Crystals of two elements, calculated band gap, effective hole mass and effective electron mass

The table lists 10 crystals of two elements with their band gap, effective hole mass and effective electron mass, calculated with WC in GPAW. The crystal structures had been relaxed beforehand with PBEsol. Unlike the other columns, the mean atomic mass is fixed by the formula.

```
crystal	structure	band gap (eV)	mean atomic mass (u)	hole mass (mₑ)	electron mass (mₑ)
In2Te5	I4/m	0.7	123.95	0.295	0.297
SrTe	rock salt	1.6	107.61	0.328	0.361
ZnS	P6_3mc	2.1	48.72	0.385	0.168
AlN	wurtzite	4.1	20.49	0.681	0.299
Na2O	Pn-3m	0.7	20.66	0.851	0.244
BeO	wurtzite	7.5	12.51	0.897	0.543
CsO	Immm	1.8	74.45	1.512	0.565
WS3	P4/ncc	0.9	70.00	1.551	0.389
Li2O	Pn-3m	2.7	9.96	2.045	0.534
NaN3	R-3m	4.0	16.25	2.259	1.494
```

A tendency is seen for the effective hole mass to be larger in crystals whose effective electron mass is larger. Against the tendency, the effective hole mass of SrTe is smaller than that of Na2O (0.328 mₑ against 0.851 mₑ), although SrTe has the larger effective electron mass (0.361 mₑ against 0.244 mₑ). BeO and Li2O have nearly the same effective electron mass (0.543 mₑ and 0.534 mₑ) but clearly different effective hole masses (0.897 mₑ and 2.045 mₑ).